### A look at effective electron mass and band gap in crystals of space group Cc

None of the numbers below were measured. The effective electron mass and band gap of these 8 crystals of space group Cc were calculated with r2SCAN in VASP. The crystal structures were relaxed beforehand with PBEsol, a different method from the one used for these values. The mean atomic mass is simply worked out from the formula, not calculated like the other properties.

<table>
<tr><th>crystal</th><th>electron mass (mₑ)</th><th>band gap (eV)</th><th>mean atomic mass (u)</th></tr>
<tr><td>Si3Ge3N8</td><td>0.4</td><td>3.95</td><td>29.59</td></tr>
<tr><td>GeCN2O</td><td>0.7</td><td>4.53</td><td>25.73</td></tr>
<tr><td>AlGaInAs3</td><td>0.1</td><td>1.12</td><td>72.72</td></tr>
<tr><td>SiGeP2O</td><td>0.4</td><td>1.34</td><td>35.73</td></tr>
<tr><td>Mg2HfSiO6</td><td>0.5</td><td>5.37</td><td>35.12</td></tr>
<tr><td>Mg2SiSnO6</td><td>0.4</td><td>2.82</td><td>29.14</td></tr>
<tr><td>Ge2SiN4</td><td>0.3</td><td>3.04</td><td>32.77</td></tr>
<tr><td>Mg2SiGeO6</td><td>0.4</td><td>4.08</td><td>24.53</td></tr>
</table>

Mg2HfSiO6 has the largest band gap in the table, at 5.37 eV, and AlGaInAs3 the smallest, at 1.12 eV. Crystals with a larger band gap tend to have a larger effective electron mass as well, though not in every case. Compare Ge2SiN4 with SiGeP2O. Ge2SiN4 has a larger band gap, 3.04 eV against 1.34 eV, and still its effective electron mass, at 0.3 mₑ, is smaller than that of SiGeP2O, at 0.4 mₑ. Split the table in two. The 3 crystals that contain magnesium average 4.09 eV in band gap, the others 2.80 eV.